## Calculated maximum shift of a host atom, gap between filled and empty levels and defect formation energy of point defects in crystals that contain tantalum

Listed below are 12 point defects in crystals that contain tantalum with their maximum shift of a host atom, gap between filled and empty levels and defect formation energy, calculated in VASP at the r2SCAN level.

| crystal | crystal structure | defect | max. shift of a host atom (Å) | gap between filled and empty levels (eV) | defect formation energy (eV) |
|---|---|---|---|---|---|
| Li3TaO4 | I-43m | O vacancy (next to 5 Li and 1 Ta), cell of 31 atoms | 0.16 | 1.2 | 7.2 |
| YTaO4 | I-4m2 | O vacancy (next to 1 Ta and 2 Y), cell of 29 atoms | 0.10 | 0.0 | 6.8 |
| TaNb3P4 | C2 | P-on-Ta antisite, cell of 32 atoms | 0.05 | 0.0 | 4.7 |
| Rb3TaO8 | I-42m | Rb vacancy (8-fold site), cell of 23 atoms | 0.18 | 0.0 | 4.4 |
| LuYTa2O8 | C2 | O vacancy (site 4 of 4), cell of 23 atoms | 0.24 | 1.6 | 6.7 |
| Ta3NbO10 | Pm | O vacancy (site 7 of 10), cell of 27 atoms | 0.95 | 0.6 | 6.1 |
| LuScTa2O8 | P2 | O vacancy (next to 1 Lu, 1 Sc and 1 Ta), cell of 23 atoms | 0.09 | 1.2 | 7.2 |
| YScTa2O8 | P2 | O interstitial, cell of 25 atoms | 0.95 | 4.2 | 1.3 |
| TaRuSb | half-Heusler | Sb-on-Ru antisite, cell of 24 atoms | 0.19 | 0.0 | 8.2 |
| K2TaNbO6 | Amm2 | O interstitial, cell of 31 atoms | 0.70 | 2.4 | 1.8 |
| MgTaNbO6 | P4_2nm | Ta-on-Nb antisite, cell of 36 atoms | 0.00 | 3.0 | -0.7 |
| Ta2O5 | Cmmm | Ta interstitial, cell of 29 atoms | 1.32 | 0.0 | 3.1 |

Ordering the crystals by maximum shift of a host atom gives no recognisable order in the defect formation energy.